### Calculated elastic constant C12, Debye temperature, formation energy and Poisson's ratio for crystals that contain cobalt

The table below lists 12 crystals that contain cobalt. For each crystal it gives the elastic constant C12, Debye temperature, formation energy and Poisson's ratio. All values were calculated with PBEsol in the unnamed code.

| crystal | C12 (GPa) | elastic Debye temperature (K) | formation energy (eV/atom) | Poisson's ratio |
|---|---|---|---|---|
| LuCo4P2 (P4_2/mnm) | 171.78 | 501 | -0.8548 | 0.2859 |
| Zr2CoAuSn2 (R3m) | 95.07 | 325 | -0.6643 | 0.2864 |
| TiAl2Co (P4/mmm) | 79.77 | 593 | -0.5025 | 0.2438 |
| LiCo2Si (Heusler) | 119.18 | 684 | -0.4576 | 0.2277 |
| NbMnGaCo (F-43m) | 162.61 | 488 | -0.2744 | 0.2968 |
| NbCo2 (cubic Laves) | 189.77 | 533 | -0.2001 | 0.2856 |
| Ta5CoMo4 (P4/mmm) | 170.21 | 322 | -0.1721 | 0.3480 |
| Nb6CoRh (Pm-3) | 120.26 | 413 | -0.1696 | 0.3143 |
| NbCo6Mo (P4/mmm) | 211.22 | 518 | -0.0800 | 0.2941 |
| Mn4FeCo3 (P4/mmm) | 183.79 | 536 | 0.0439 | 0.2929 |
| TaCo2Ag (P4/mmm) | 139.06 | 409 | 0.0491 | 0.2973 |
| Co2AgMo (P4/mmm) | 167.10 | 398 | 0.4231 | 0.3470 |

There is a tendency in the table. Crystals with a higher formation energy generally show a higher Poisson's ratio. It holds for most crystals, but not necessarily for all. Here is one exception. The formation energy of LiCo2Si is -0.4576 eV/atom, and that of LuCo4P2 is -0.8548 eV/atom. So LiCo2Si has the higher formation energy. But the Poisson's ratio of LiCo2Si is lower: 0.2277, compared with 0.2859 for LuCo4P2.

The formation energy is highest for Co2AgMo. Its value is 0.4231 eV/atom. The formation energy is lowest for LuCo4P2. Its value is -0.8548 eV/atom. Now split the table into two groups. 3 crystals contain molybdenum. Their mean formation energy is 0.0570 eV/atom. The remaining crystals have a mean formation energy of -0.3367 eV/atom.